This table holds calculated formation energy, lattice parameter a and density for 6 crystals of space group P2_13 that contain germanium. The method was MACE-MPA-0, and the program was MACE 0.3.16.

```
crystal  formation energy (eV/atom)   a (Å)  density (g/cm³)
CoGe                         −0.205  4.6282            8.815
FeGe                         −0.097  4.6729            8.363
NiGe                         −0.189  4.6999            8.402
MnGe                         −0.161  4.7555            7.879
RuGe                         −0.290  4.8914            9.859
RhGe                         −0.525  4.9373            9.687
```

The formation energy is highest for FeGe and lowest for RhGe. As a rule, though not in every case, the crystals with a higher formation energy have a lower density. FeGe and MnGe go against this tendency. The formation energy of FeGe is −0.097 eV/atom and that of MnGe is −0.161 eV/atom, but the density of FeGe, 8.363 g/cm³, is higher than that of MnGe, 7.879 g/cm³.